Crystals of four elements and their bulk modulus, Young's modulus and Debye temperature

We calculated the bulk modulus, Young's modulus and Debye temperature of 17 crystals of four elements. The method was PET-MAD-S 1.6+D3(BJ). The calculations ran in UPET. Unlike the other values, the mean atomic mass is fixed by the formula.

```
crystal       structure  bulk modulus (GPa)  mean atomic mass (u)  Young's modulus (GPa)  elastic Debye temperature (K)
Cd4HgTe4Se         Imm2               41.38                   124                   31.9                            143
Cd6Te4SeS          C222               44.03                   108                   35.8                            161
GaCd2AgS4         I-42m               64.15                    66                   47.0                            223
Ga3In3Sb2As4         Cm               56.05                    91                   75.5                            254
BaCaNCl             R3m               51.63                    57                   75.2                            313
BaSr7Zn4S12          Pm               53.43                    58                   79.8                            322
Ga3SbAsP           Imm2               64.57                    73                  100.0                            322
Ga4SbAsP2           I-4               68.27                    67                  105.6                            342
Ti2SnPbO6          I4mm               67.97                    52                  102.8                            350
AlGaIn2P4          Pmm2               74.15                    56                   97.9                            357
Al5InAs2P4           Cm               75.93                    44                  105.8                            420
Al4GaAsP4           R3m               79.43                    38                  117.3                            474
Y2ScInN4          I-4m2              178.50                    49                  287.5                            606
Y2Sc3In2N7         Imm2              183.09                    46                  291.8                            627
Al2B3As2P3           Cm              107.04                    33                  193.0                            628
YSc2InN4           P2/m              179.80                    44                  305.5                            658
Al3GaPN3         P6_3mc              167.57                    28                  227.6                            701
```

YSc2InN4 has the highest Young's modulus, with 305.5 GPa. Cd4HgTe4Se has the lowest, with 31.9 GPa. As a rule, a higher bulk modulus goes with a higher Young's modulus in this table.

An exception is GaCd2AgS4. Its bulk modulus of 64.15 GPa is higher than the 53.43 GPa of BaSr7Zn4S12. Its Young's modulus of 47.0 GPa is lower than the 79.8 GPa of BaSr7Zn4S12. AlGaIn2P4 and Ti2SnPbO6 also depart from the tendency: AlGaIn2P4 has the higher bulk modulus (74.15 GPa against 67.97 GPa), yet its Young's modulus is lower (97.9 GPa against 102.8 GPa). 3 crystals in the table contain yttrium. Their mean Young's modulus is 294.9 GPa. The mean for the others is 99.7 GPa.